The following data cover 12 crystals that contain phosphorus. Their mean nearest-neighbour distance, density and formation energy were calculated with rev-vdW-DF2, using VASP.

| crystal | structure | mean nearest-neighbour distance (Å) | density (g/cm³) | formation energy (eV/atom) |
|---|---|---|---|---|
| B5SbP6 | Amm2 | 1.91 | 2.9 | 0.42 |
| AlB5P6 | Amm2 | 1.89 | 2.2 | 0.11 |
| GaAsP2Te6 | P2_1 | 2.57 | 5.5 | 0.10 |
| GaB5P2N4 | Amm2 | 1.57 | 2.7 | -0.03 |
| GaAsP2Se6 | P2_1 | 2.32 | 4.6 | -0.07 |
| Fe2PCl | P4mm | 2.31 | 4.4 | -0.14 |
| Mn2P2Te3S3 | Cm | 2.32 | 4.6 | -0.17 |
| CdPbPCl | P3m1 | 2.82 | 6.3 | -0.21 |
| B3P2N | Cmcm | 1.59 | 2.3 | -0.32 |
| Mn2As3P2Cl3 | P31m | 2.42 | 4.0 | -0.32 |
| AlSiPS | P3m1 | 2.30 | 2.3 | -0.58 |
| ScInPI | P-6m2 | 2.68 | 4.3 | -0.75 |

The mean nearest-neighbour distance ranges from 1.57 Å for GaB5P2N4 to 2.82 Å for CdPbPCl. On the whole, a higher density goes with a larger mean nearest-neighbour distance. The tendency does not hold for GaAsP2Se6 and ScInPI. Here the crystal with the higher density, GaAsP2Se6 (4.6 g/cm³ against 4.3 g/cm³), has the smaller mean nearest-neighbour distance (2.32 Å against 2.68 Å).